For 9 point defects in crystals that contain oxygen I calculated the outward shift of the neighbours and maximum shift of a host atom with MACE-MPA-0, using MACE, and the following table sets out the results.

| crystal | crystal structure | defect | mean outward shift of neighbours (Å) | max. shift of a host atom (Å) |
|---|---|---|---|---|
| NiO | R-3m | Ni vacancy, cell of 27 atoms | 0.161 | 0.162 |
| NiAgO2 | R-3m | Ag-on-Ni antisite, cell of 28 atoms | 0.090 | 0.091 |
| InGaZnO4 | R3m | In-on-Zn antisite, cell of 28 atoms | 0.071 | 0.117 |
| Tl2O3 | R-3c | O vacancy, cell of 29 atoms | 0.046 | 0.242 |
| TiV3O8 | Cm | Ti-on-V antisite (6-fold site), cell of 36 atoms | 0.013 | 0.054 |
| GaAgO2 | R-3m | Ga-on-Ag antisite, cell of 28 atoms | -0.009 | 0.040 |
| Zr3HfO8 | P-4m2 | Hf-on-Zr antisite (site 1 of 2), cell of 48 atoms | -0.032 | 0.033 |
| SiGe3O8 | Immm | Si-on-Ge antisite (site 2 of 2), cell of 36 atoms | -0.076 | 0.096 |
| AlGa3GeO8 | Cm | O vacancy (site 4 of 8), cell of 25 atoms | -0.117 | 0.397 |

I can make out no clear relation between outward shift of the neighbours and maximum shift of a host atom in this table.